## Results for point defects in crystals that contain gallium: defect formation energy, maximum gap near the Fermi level and maximum shift of a host atom

Using CP2K with LDA, we calculated the defect formation energy, maximum gap near the Fermi level and maximum shift of a host atom of 7 point defects in crystals that contain gallium. The table summarizes the values.

| crystal | crystal structure | defect | defect formation energy (eV) | max. gap near the Fermi level (eV) | max. shift of a host atom (Å) |
|---|---|---|---|---|---|
| Ga2InAsP2 | Cm | In vacancy, cell of 35 atoms | 3.883 | 0.76 | 0.313 |
| GaAlAs2 | Cm | As vacancy (site 4 of 4), cell of 35 atoms | 3.668 | 0.45 | 0.439 |
| GaN | zinc blende | H interstitial, cell of 33 atoms | 2.671 | 1.79 | 0.222 |
| Al2GaInSb4 | I-42m | In-on-Al antisite, cell of 32 atoms | 0.237 | 0.58 | 0.117 |
| GaIn3Se3S | P3m1 | In-on-Ga antisite, cell of 32 atoms | 0.059 | 0.37 | 0.173 |
| Ga4TeSeS2 | R3m | S-on-Se antisite, cell of 32 atoms | -0.357 | 0.26 | 0.038 |
| GaInSe2 | P-6m2 | F interstitial, cell of 33 atoms | -2.634 | 0.31 | 0.070 |

- The defect formation energy and the maximum shift of a host atom mostly move in the same direction. A crystal with a higher defect formation energy usually also has a larger maximum shift of a host atom.
- Compare the In vacancy in Ga2InAsP2 and the As vacancy in GaAlAs2: the defect formation energy is higher for the In vacancy in Ga2InAsP2 (3.883 eV as opposed to 3.668 eV), yet the maximum shift of a host atom of the In vacancy in Ga2InAsP2 is smaller, at 0.313 Å against 0.439 Å.
- The 3 crystals that contain selenium have a mean maximum shift of a host atom of 0.094 Å. For the others, the mean is 0.273 Å.
- Of the crystals in the table, the As vacancy in GaAlAs2 has the largest maximum shift of a host atom, at 0.439 Å, and the S-on-Se antisite in Ga4TeSeS2 has the smallest, at 0.038 Å.

Defect energies are for neutral defects, with atoms exchanged with the pure elements.